Crystals of the WC type: calculated Fermi velocity and density of states near the Fermi level

Using WC as implemented in SIESTA, we computed the Fermi velocity and density of states near the Fermi level of 8 crystals of the WC type. The table below summarizes these values. The calculations start from structures that had already been relaxed with PBEsol. The mean atomic mass in the table is not a calculated result, but follows directly from the chemical formula.

| crystal | mean Fermi velocity (×10⁵ m/s) | mean atomic mass (u) | DOS within 0.2 eV of the Fermi level (states/eV per atom) |
|---|---|---|---|
| WN | 7.26 | 98.9 | 0.5 |
| CuRu | 3.72 | 82.3 | 1.2 |
| AlAg | 9.95 | 67.4 | 0.2 |
| AlRu | 6.08 | 64.0 | 0.5 |
| CoCu | 3.11 | 61.2 | 1.0 |
| MnCo | 3.23 | 56.9 | 1.3 |
| MoN | 6.41 | 55.0 | 0.5 |
| CrN | 3.53 | 33.0 | 0.7 |

Of all the entries, AlAg reaches the highest Fermi velocity, 9.95 ×10⁵ m/s, whereas CoCu shows the lowest, 3.11 ×10⁵ m/s. The Fermi velocity and the density of states near the Fermi level largely run against each other, so a higher Fermi velocity mostly comes with a lower density of states near the Fermi level. The trend does not hold for CuRu and CoCu. Although the Fermi velocity of CuRu, 3.72 ×10⁵ m/s, is higher than that of CoCu, 3.11 ×10⁵ m/s, its density of states near the Fermi level is higher, at 1.2 states/eV per atom against 1.0 states/eV per atom. Along CrN 3.53 ×10⁵ m/s, MoN 6.41 ×10⁵ m/s, WN 7.26 ×10⁵ m/s, a series in which a single element moves down its group, the Fermi velocity increases step by step.